# Crystals that contain platinum: computed density and Debye temperature

Below you will find density and Debye temperature of 14 crystals that contain platinum. The numbers come from EAM calculations run in LAMMPS. Keep in mind that the mean atomic mass is taken from the formula rather than calculated.

```
crystal         structure  density (g/cm³)  mean atomic mass (u)  elastic Debye temperature (K)
ZrPt8              I4/mmm            19.07                183.54                          169.2
Au2PdPt              P2/m            18.25                173.86                          191.6
Ta2PtW               Ama2            17.60                185.20                          269.6
AgAuPt               C2/c            17.49                166.64                          204.3
FeNiPt2              P2/m            16.57                126.17                          262.6
CoPt               P4/mmm            16.37                127.01                          289.1
PtW2             fluorite            16.28                187.59                          176.7
Pd5Pt3             I4/mmm            15.81                139.67                          274.4
Fe2PdPt            I4/mmm            13.21                103.30                          293.4
Cu2AgPt              Pmm2            13.12                107.51                          227.1
Co3Ni3Pt              R3m            11.26                 78.28                          350.1
TiPtMo2          P4_2/mmc            11.03                108.71                          351.1
Fe3Co3Ni3Pd2Pt         Pm            10.62                 77.36                          320.1
Al12CuPt3           Im-3m             6.60                 60.79                          363.0
```

The Debye temperature is highest for Al12CuPt3, at 363.0 K, and lowest for ZrPt8, at 169.2 K. In most cases a higher density goes along with a lower Debye temperature. Ta2PtW and PtW2 are a case where it does not hold. Ta2PtW has 17.60 g/cm³ for density and PtW2 has 16.28 g/cm³, yet the Debye temperature of Ta2PtW is higher, at 269.6 K against 176.7 K. The same kind of exception shows up for CoPt and Cu2AgPt. Although CoPt has the higher density of the two (16.37 g/cm³ vs. 13.12 g/cm³), its Debye temperature of 289.1 K is higher than the 227.1 K of Cu2AgPt. The density hardly differs between FeNiPt2 (16.57 g/cm³) and PtW2 (16.28 g/cm³), while the Debye temperature clearly does (262.6 K and 176.7 K).